VASP calculations with r2SCAN gave the ionisation energy and band gap of the 14 films that contain oxygen tabulated below. Before these calculations, each structure was relaxed with PBE.

| crystal | crystal structure | film | ionisation energy (eV) | band gap (eV) |
|---|---|---|---|---|
| GePbO4(010) | Cmmm | 13.7 Å | 7.7 | 0.220 |
| GeSnO4(001) | P2/c | 10.1 Å | 7.7 | 1.157 |
| CaV2O6(110) | C2/m | 10.4 Å | 7.6 | 2.788 |
| ZrTiO4(100) | I-4m2 | 7.8 Å | 7.1 | 3.322 |
| Lu2O3(0001) | P-3m1 | 5.8 Å | 7.0 | 4.264 |
| Zr3S2O4(100) | – | 7 Å, S at the surface | 6.9 | 1.704 |
| KClO3(100) | Pnma | 6.9 Å | 6.9 | 6.188 |
| Al2O3(110) | C2/m | 11.4 Å | 6.7 | 3.933 |
| KAlMo2O8(10-10) | P-3m1 | 9.7 Å | 6.5 | 0.696 |
| Ag2CO3(001) | P2_1/m | 15.0 Å | 6.3 | 1.071 |
| Hf2SeO3(100) | – | 10 Å, Se at the surface | 6.0 | 1.241 |
| NbVO4(100) | I-4m2 | 7.8 Å | 4.9 | 0.172 |
| Li2CuO2(010) | Immm | 7.4 Å | 3.8 | 0.729 |
| RbAlO2(100) | Pna2_1 | 8.5 Å | 3.3 | 2.930 |

The ionisation energy and the band gap show no clear relation in this table. Of these crystals, KClO3(100) has the largest band gap, at 6.188 eV, and NbVO4(100) the smallest band gap, at 0.172 eV.